Below are 13 point defects in crystals that contain sodium. Their outward shift of the neighbours, maximum shift of a host atom and defect formation energy were calculated using MACE-MPA-0 as implemented in MACE.

\begin{tabular}{lrrrrr}
\hline
crystal & crystal structure & defect & mean outward shift of neighbours (Å) & max. shift of a host atom (Å) & defect formation energy (eV) \\
\hline
NaAg2 & cubic Laves & Ag vacancy, cell of 23 atoms & -0.01 & 0.0 & 0.7 \\
Na2NbSbO6 & R3 & Sb-on-Nb antisite, cell of 40 atoms & 0.00 & 0.1 & 3.6 \\
NaInO2 & R-3m & Na vacancy, +2.4\% biaxial strain in the (0001) plane, cell of 27 atoms & 0.09 & 0.1 & 3.1 \\
Na2IrO3 & C2/m & Na vacancy (site 3 of 3), cell of 35 atoms & 0.05 & 0.1 & 1.9 \\
NaBi & P4/mmm & Na-on-Bi antisite, cell of 32 atoms & 0.07 & 0.1 & 0.9 \\
NaMnCl3 & R-3 & Na vacancy, cell of 29 atoms & 0.07 & 0.2 & 2.7 \\
Na3GdBr6 & R3 & Na vacancy (site 3 of 3), cell of 29 atoms & 0.09 & 0.2 & 2.9 \\
NaFeAs & P4/nmm & Na-on-As antisite, cell of 24 atoms & 0.24 & 0.2 & 3.4 \\
NaMnAs & P4/nmm & Na-on-As antisite, cell of 24 atoms & 0.15 & 0.3 & 3.5 \\
NaS & P-62m & S vacancy (site 2 of 2), cell of 35 atoms & -0.09 & 0.3 & 0.7 \\
NaLiNb2O6 & R3 & O vacancy (3-fold site), cell of 39 atoms & 0.18 & 0.3 & 4.4 \\
NaTi2BiO6 & R3 & Bi-on-Ti antisite (6-fold site), cell of 40 atoms & 0.22 & 0.4 & 7.1 \\
Na2CaOF2 & P4/mmm & Ca vacancy, cell of 23 atoms & 0.20 & 0.7 & 8.3 \\
\hline
\end{tabular}

The defect formation energy generally follows the outward shift of the neighbours: where one is larger, the other is usually higher. Compare the Na vacancy in Na3GdBr6 and the Sb-on-Nb antisite in Na2NbSbO6: 0.09 Å against 0.00 Å for the outward shift of the neighbours, but 2.9 eV against 3.6 eV for the defect formation energy, so the defect formation energy of the Na vacancy in Na3GdBr6 is lower despite its larger outward shift of the neighbours. Likewise, the Na-on-As antisite in NaFeAs has a larger outward shift of the neighbours than the O vacancy in NaLiNb2O6 (0.24 Å and 0.18 Å respectively), although the defect formation energy of the Na-on-As antisite in NaFeAs, 3.4 eV, is lower than that of the O vacancy in NaLiNb2O6, 4.4 eV. At the top end, the Na-on-As antisite in NaFeAs reaches an outward shift of the neighbours of 0.24 Å, and at the bottom end the S vacancy in NaS has −0.09 Å.

Only neutral defects are considered, and atoms are exchanged with the pure elements.